## Table of formation energies for crystals of space group Amm2

Below are 9 crystals of space group Amm2 with their formation energies. The values come from PBEsol calculations run in VASP 6.6.1. The mean atomic mass is given for reference. It is derived from the formula, not computed. These results say nothing about whether each crystal can actually be made. Some are known only from calculations.

```
crystal,formation energy (eV/atom),mean atomic mass (u)
Au2GeSbP,0.18,123.9
Ag7Au2Sn3,0.05,125.4
TaV2Mn3Sn2,0.03,85.6
InAg9SnBi,-0.01,117.8
LuMgAgB6,-0.14,41.3
Ga12Co3Ir,-0.32,75.4
Ti3PtSi4,-0.61,56.4
TaNbCN,-0.92,75.0
RbNbO3,-2.58,45.3
```

The formation energy mostly follows the mean atomic mass. A higher mean atomic mass usually comes with a higher formation energy. Not every crystal fits. TaNbCN has the higher mean atomic mass (75.0 u, against 41.3 u for LuMgAgB6) but the lower formation energy (-0.92 eV/atom, against -0.14 eV/atom). The formation energy is highest for Au2GeSbP, at 0.18 eV/atom, and lowest for RbNbO3, at -2.58 eV/atom.